A table of computed work function and mean nearest-neighbour distance for sheets that contain oxygen

Using rev-vdW-DF2 in VASP, we computed the work function and mean nearest-neighbour distance of 9 sheets that contain oxygen. The table summarizes these results.

\begin{tabular}{lrrr}
\hline
crystal & form & work function (eV) & mean nearest-neighbour distance (Å) \\
\hline
FeClO & 2 layers & 6.59 & 2.0489 \\
TiClO & single layer & 5.38 & 2.1277 \\
CoI2O8 & 2 layers & 8.10 & 1.8281 \\
In2O & parallel, In over O & 4.50 & 2.4446 \\
PdWO4 & single layer & 6.70 & 1.9487 \\
CuSn2O3 & 2 layers & 4.43 & 2.1507 \\
CoO2 & 2 layers & 7.93 & 1.8671 \\
IrO2 & turned 180°, O over O & 6.70 & 2.0255 \\
NbFeSe2O2 & 2 layers & 5.51 & 2.1362 \\
\hline
\end{tabular}

Among these crystals, the mean nearest-neighbour distance is largest for In2O (2.4446 Å). It is smallest for CoI2O8 (1.8281 Å). In most cases, the crystals with a larger mean nearest-neighbour distance have a smaller work function. In2O and CuSn2O3 run against this trend. In2O has the larger mean nearest-neighbour distance (2.4446 Å against 2.1507 Å). Yet its work function is larger (4.50 eV against 4.43 eV).